### Computed band gaps of crystals that contain arsenic

The following table covers 11 crystals that contain arsenic and gives their band gaps as calculated with PBE in Elk. The crystal structures come from an earlier relaxation with LDA. The calculations do not produce the mean atomic mass. The formula determines it.

| crystal | structure | mean atomic mass (u) | band gap (eV) |
|---|---|---|---|
| Sn2AsI | R-3m | 110 | 0.00 |
| InAs | wurtzite | 95 | 0.00 |
| NbAs | rock salt | 84 | 0.00 |
| In3AsP2 | P3m1 | 80 | 0.38 |
| In3AsP2 | Imm2 | 80 | 0.43 |
| Ga3As2P | I-4m2 | 65 | 1.10 |
| AlBAs2 | R3m | 47 | 0.42 |
| Al3As2P | I-4m2 | 44 | 1.43 |
| Al3As2P | P3m1 | 44 | 1.30 |
| Al3AsP2 | Imm2 | 36 | 1.44 |
| Al4AsP3 | Amm2 | 34 | 1.30 |

- The mean band gap is 1.05 eV over the 7 crystals that contain phosphorus and 0.10 eV over the others.
- In general, where the band gap is larger, the mean atomic mass is lower.
- The trend fails for Al3As2P (I-4m2) against Al4AsP3: Al3As2P (I-4m2) leads in band gap (1.43 eV against 1.30 eV), but its mean atomic mass is higher (44 u against 34 u).